We computed the shear modulus, Poisson's ratio and bulk modulus of 16 crystals that contain iron with EAM in LAMMPS 22 Jul 2025. The values are listed below.

| crystal | structure | shear modulus (GPa) | Poisson's ratio | bulk modulus (GPa) |
|---|---|---|---|---|
| FeCoNi | Imm2 | 53.84 | 0.344 | 155 |
| FeNiPt | Imm2 | 48.59 | 0.384 | 193 |
| TiTaFe2 | Heusler | 56.21 | 0.348 | 167 |
| FePd3 | C2/m | 55.66 | 0.370 | 195 |
| FePd5 | Cm | 52.44 | 0.374 | 191 |
| FeCoNiPt | P4/mmm | 49.35 | 0.373 | 178 |
| Fe3Co3Pt2 | Pmmm | 41.59 | 0.391 | 177 |
| FeCoPd4 | Cm | 51.53 | 0.373 | 185 |
| Ta3Fe | Fm-3m | 44.69 | 0.381 | 173 |
| FeNi6Pt | Pmm2 | 65.05 | 0.338 | 179 |
| Fe2Ni5Pd4Pt | Pm | 48.23 | 0.364 | 161 |
| Fe3Pd2 | I4/mmm | 47.82 | 0.373 | 173 |
| Fe2Ni3Pd2Pt | Pmm2 | 52.60 | 0.356 | 165 |
| FeNi2Pd | Pmm2 | 50.59 | 0.347 | 148 |
| Fe5Co6Pt | Pmmm | 73.47 | 0.341 | 206 |
| Fe2CoPd | Cmmm | 50.08 | 0.356 | 158 |

- Looking down the table, one sees that the shear modulus mostly runs opposite to the Poisson's ratio: crystals with a higher Poisson's ratio usually have a lower shear modulus.
- A comparison of FePd3 with FeNi2Pd runs against this tendency: FePd3 has a higher Poisson's ratio (0.370 against 0.347), and yet its shear modulus, 55.66 GPa, is higher than the 50.59 GPa of FeNi2Pd.
- Among the crystals in the table, Fe5Co6Pt has the highest shear modulus (73.47 GPa) and Fe3Co3Pt2 has the lowest shear modulus (41.59 GPa).

Whether all of these crystals can be made is not something these calculations show, and some exist only on paper.